Crystals of space group P3m1: calculated minimum direct gap and mean nearest-neighbour distance

Below are the minimum direct gap and mean nearest-neighbour distance for 13 crystals of space group P3m1. All values come from PBE calculations that I ran in VASP.

| crystal | minimum direct gap (eV) | mean nearest-neighbour distance (Å) |
|---|---|---|
| Na2AuBr2Cl | 1.198 | 2.8659 |
| Sr2PH | 1.667 | 2.7217 |
| LaZnAgAs2 | 0.212 | 2.7129 |
| Mg3CdS4 | 2.240 | 2.4761 |
| Zn4TeSe2S | 0.379 | 2.4634 |
| ScAl2BAs4 | 0.240 | 2.3546 |
| Zn3Be2Hg3S8 | 0.344 | 2.3150 |
| Y3Sc2AlN6 | 0.985 | 2.3063 |
| LaYSc2O6 | 3.658 | 2.1843 |
| ScIn3N4 | 0.517 | 2.1547 |
| BaSr2Ti2SnO9 | 2.552 | 2.1459 |
| SrGaGeH | 0.363 | 2.1390 |
| ScGa2N3 | 1.987 | 1.9997 |

Na2AuBr2Cl has the largest mean nearest-neighbour distance in the table, at 2.8659 Å, and ScGa2N3 the smallest mean nearest-neighbour distance, at 1.9997 Å. Within this table, the mean nearest-neighbour distance does not follow the minimum direct gap in either direction. Whether all of these crystals can actually be made is not something these calculations show. Some of them exist only on paper.